Calculated band gap and lattice parameter a for 14 crystals of space group P4mm. Method r2SCAN+D3(BJ), program VASP 6.6.1. The mean atomic mass column comes from the formula, not from the calculations.

```
crystal    mean atomic mass (u)  band gap (eV)   a (Å)
ZnCu2SnO4                 46.90            0.0  3.8298
MgCdSnO3                  50.57            0.0  4.0025
Cu2TeS                    71.69            0.0  3.7039
MgTiS3                    33.67            1.2  4.6870
MgTiSe3                   61.82            0.9  4.9417
MgGeO3                    28.99            2.2  3.4659
ZnSn5O6                   62.91            0.6  3.8189
CuSn3O4                   60.46            0.0  3.8028
CuSn5O6                   62.76            0.0  3.8002
CdCuSnO3                  57.11            0.0  3.8035
In2BiAs                  128.39            0.0  4.6686
CdSn5O6                   66.83            0.0  3.8204
ZnCdSnO3                  57.42            0.0  3.9932
MgSnO3                    38.20            2.0  3.7185
```

The largest lattice parameter a belongs to MgTiSe3 (4.9417 Å) and the smallest to MgGeO3 (3.4659 Å). Checked band gap against lattice parameter a: no clear connection in these data. The 10 crystals that contain oxygen average 3.8056 Å in lattice parameter a. The others average 4.5003 Å.